For 7 crystals of three elements, the band gap and effective electron mass were computed at the PBEsol level with GPAW 26.7.0. The table gives the results. All crystals entered the calculations in structures previously relaxed with r2SCAN. Mean atomic masses are taken from the formulas and do not depend on the calculations.

| crystal | structure | mean atomic mass (u) | band gap (eV) | electron mass (mₑ) |
|---|---|---|---|---|
| NaBiTe2 | I4_1/amd | 122 | 0.35 | 0.062 |
| LiGaTe2 | I-42d | 83 | 1.69 | 0.223 |
| Hf5SiN8 | F-43m | 74 | 0.87 | 0.245 |
| HfPbO3 | cubic perovskite | 87 | 2.35 | 0.262 |
| ZrHfSe4 | P2_1/m | 98 | 0.56 | 0.327 |
| MnBe3Se4 | P-43m | 50 | 1.37 | 0.941 |
| Si3GeO8 | P3 | 24 | 5.06 | 1.356 |

Si3GeO8 reaches the largest band gap in the table (5.06 eV), while NaBiTe2 has the smallest (0.35 eV). Crystals with a higher mean atomic mass mostly have a smaller band gap. HfPbO3 and Hf5SiN8 go against this tendency. HfPbO3 has the higher mean atomic mass (87 u against 74 u), yet its band gap, 2.35 eV, is larger than that of Hf5SiN8, 0.87 eV.